Band gaps across crystals that contain oxygen

This brief covers 20 crystals that contain oxygen. The band gaps in the table come from my LDA calculations in PySCF 2.15.1. The crystal structures were relaxed beforehand with PBEsol. Mean atomic masses come from the chemical formulas and are not part of the computed results.

```
crystal           structure  mean atomic mass (u)  band gap (eV)
SrTiO3     cubic perovskite                 36.70            1.7
GeSiO3     cubic perovskite                 29.74            2.4
Li2SiPbO4            P3_121                 39.15            2.9
ScTaO4                P-4m2                 48.32            2.8
GeSnO4              P-42_1m                 42.56            0.8
ScNbO4                P-4m2                 33.64            1.7
Li2SnO3              Cmc2_1                 30.10            2.2
SrHfO3               I4/mcm                 62.82            4.2
GeO2               fluorite                 34.88            0.0
Li2NbBiO6               R-3                 41.18            1.3
BaZrCl2O2              P4mm                 55.24            1.7
K3IO                  Pm-3m                 52.04            1.0
La2SO2                P-3m1                 68.38            2.8
Sr2AlSbO6             Fm-3m                 42.00            1.9
WMoO6                  Amm2                 46.97            1.3
ZrSiO4                 Cmmm                 30.55            1.2
HfO2               I4_1/amd                 70.16            4.1
BiFeO3                  R3c                 62.56            0.0
Li2O           antifluorite                  9.96            5.1
MgO               rock salt                 20.15            4.5
```

The mean atomic mass hardly differs between SrHfO3 (62.82 u) and BiFeO3 (62.56 u), while the band gap does, at 4.2 eV against 0.0 eV. The band gap does not follow the mean atomic mass in any clear way here. The 3 crystals that contain germanium have a mean band gap of 1.1 eV. The others average 2.4 eV.

As is usual for LDA, the calculated band gaps are likely smaller than measured values. Caveat: calculations of this kind say nothing about whether all of these crystals can be made, and some have only been described on paper.